The following volume per atom and formation energy of 9 crystals of three elements come from calculations I ran in CP2K with LDA. Note on the table: the mean atomic mass is taken from the formula and is not a calculated quantity.

```
crystal   structure  volume per atom (Å³)  mean atomic mass (u)  formation energy (eV/atom)
SiGe2Pb          Cm                24.522                  95.1                      0.1722
Al3B5As8         Pm                16.123                  45.9                      0.1114
Ga2SbAs        P3m1                24.994                  84.0                     -0.1943
Co4Si3Ge         Pm                11.363                  49.1                     -0.4649
MoTeS         P-3m1                20.642                  85.2                     -0.5790
MgSnS2        P-6m2                27.938                  51.8                     -0.6540
GaAlN2       Pmn2_1                10.688                  31.2                     -1.2912
Sc2InN3      I4/mmm                11.419                  41.1                     -1.5669
SnSiO4       Pmn2_1                 9.617                  35.1                     -2.3268
```

Where the formation energy is higher, the mean atomic mass tends to be higher too. Al3B5As8 goes against this. Its formation energy is higher than that of MoTeS (0.1114 eV/atom against -0.5790 eV/atom), yet its mean atomic mass is lower (45.9 u against 85.2 u). Of all entries, SiGe2Pb shows the highest formation energy (0.1722 eV/atom) and SnSiO4 the lowest (-2.3268 eV/atom). With LDA, calculated volumes usually come out slightly below the measured values, so the densities are slightly high.